Shear modulus and Debye temperature of crystals of space group Pm

The following table contains calculated values of the shear modulus and Debye temperature for 7 crystals of space group Pm. The calculations were carried out in UPET with PET-MAD-S 1.6.

```
crystal       shear modulus (GPa)  elastic Debye temperature (K)
InCuAgSn                       12                         149.52
B5Sb3As8                       18                         226.37
Pt3IrSi4                       79                         340.47
Al2InSbN4                      36                         365.40
Si6Ge4SnPbC4                   55                         423.78
ZrHf3SiCN2                    114                         455.20
Ge5SnN8                        67                         502.87
```

Of the crystals listed, ZrHf3SiCN2 has the highest shear modulus, at 114 GPa, and InCuAgSn the lowest, at 12 GPa. A higher shear modulus tends to go with a higher Debye temperature in this table. Pt3IrSi4 and Si6Ge4SnPbC4 run against this tendency. Although Pt3IrSi4 has the higher shear modulus (79 GPa, compared with 55 GPa for Si6Ge4SnPbC4), its Debye temperature of 340.47 K is lower than the 423.78 K of Si6Ge4SnPbC4. The mean shear modulus is 83 GPa among the 3 crystals that contain silicon and 33 GPa among those that do not.